This table collects calculated density and volume per atom for 10 crystals of four elements, obtained with MS2 in VASP 6.6.1. The mean atomic mass is given by the composition and needs no calculation.

```
crystal             density (g/cm³)  volume per atom (Å³)  mean atomic mass (u)
TiNbPb2O6 (P4/mmm)              8.5                12.759                    65
Ca3Ag3SbP2 (P-6)                5.4                21.402                    70
CoNi2WSi8 (P2/m)                5.9                13.691                    49
Ba2MnTeO6 (Fm-3m)               6.7                13.798                    55
CaCdAsI (Pmm2)                  3.8                38.325                    89
ScGeSbTe4 (I-4m2)               6.0                29.760                   107
MnGaSe2Br (P2/m)                4.9                24.777                    73
CoNi2RuSi8 (P2/m)               5.2                13.277                    42
TiNbPb2O6 (Pmm2)                8.4                12.934                    65
NaLiNb2O6 (R3)                  4.5                11.559                    31
```

Of all entries, CaCdAsI has the largest volume per atom (38.325 Å³) and NaLiNb2O6 the smallest volume per atom (11.559 Å³). Most crystals with a larger volume per atom also show a higher mean atomic mass. An exception appears when CoNi2WSi8 is compared with TiNbPb2O6 (P4/mmm). With a volume per atom of 13.691 Å³ against 12.759 Å³, CoNi2WSi8 has the larger volume per atom, while its mean atomic mass (49 u) is lower than that of TiNbPb2O6 (P4/mmm) (65 u). The 4 crystals that contain oxygen have a mean volume per atom of 12.762 Å³. The others have a mean volume per atom of 23.539 Å³.